### Point defects in crystals that contain silicon compared by maximum gap near the Fermi level and maximum atomic spin moment

We calculate the maximum gap near the Fermi level and maximum atomic spin moment of 8 point defects in crystals that contain silicon with PBE, using SIESTA, and collect the results in the table below. All crystal structures are relaxed beforehand with PBEsol.

```
crystal     crystal structure                                      defect  max. gap near the Fermi level (eV)  max. spin moment of an atom (μB)
ZrHf2Si3N8                 P1   N vacancy (site 1 of 8), cell of 27 atoms                                0.78                              0.20
ScInSi2O7                  C2                  Sb-doped, cell of 33 atoms                                1.97                              0.27
Si2CO6                     C2                   N-doped, cell of 54 atoms                                2.23                              0.28
SiSnSe2S2                  C2                                      10% Cl                                0.92                              0.32
LuScSi2O7                  C2                  Al-doped, cell of 44 atoms                                4.59                              0.35
Si3N4                  P6_3/m            N interstitial, cell of 29 atoms                                1.95                              0.38
Si2GeN4                    Pm                                     12.5% C                                2.14                              0.70
Ge2SiN4                    Cc  Ge vacancy (site 1 of 2), cell of 27 atoms                                1.91                              0.72
```

The largest maximum gap near the Fermi level belongs to Al-doped LuScSi2O7, with 4.59 eV. At the other end, the maximum gap near the Fermi level of the N vacancy in ZrHf2Si3N8 is smallest, with 0.78 eV. Across the table, the maximum gap near the Fermi level does not follow the maximum atomic spin moment in any clear way. The mean maximum gap near the Fermi level is 2.93 eV among the 3 crystals that contain oxygen and 1.54 eV among the others.